The surface energy and work function of 13 films with (110) faces that contain copper were calculated with LDA in VASP, and the results are collected in the following table.

```
crystal,crystal structure,film,surface energy (J/m²),work function (eV)
CuPt(110),P4mm,5.8 Å,2.3,5.6
CuAsN2(110),I-42d,8.0 Å,1.2,5.4
Fe2CoCu(110),Pmmm,8.0 Å,2.6,5.4
NiCu(110),P4/mmm,3.4 Å,2.4,5.3
CoCuAg(110),I4mm,3.7 Å,1.7,5.1
InCoCuAu(110),F-43m,6.4 Å,1.4,5.0
Al2CuRu(110),P4/mmm,4.3 Å,2.0,5.0
Al2CoCu(110),P4/mmm,6.0 Å,1.9,4.9
Cu(110),fcc,5.0 Å,2.1,4.8
TiNiCu(110),I4mm,8.7 Å,2.1,4.8
CuW(110),Cmme,10.2 Å,2.7,4.7
Al2CuAg(110),P4mm,8.0 Å,1.3,4.6
TiCu(110),P4/mmm,7.4 Å,2.1,4.1
```

A comparison of the surface energy and work function columns reveals no consistent trend. No crystal in the table exceeds the surface energy of CuW(110) (2.7 J/m²), and none falls below that of CuAsN2(110) (1.2 J/m²).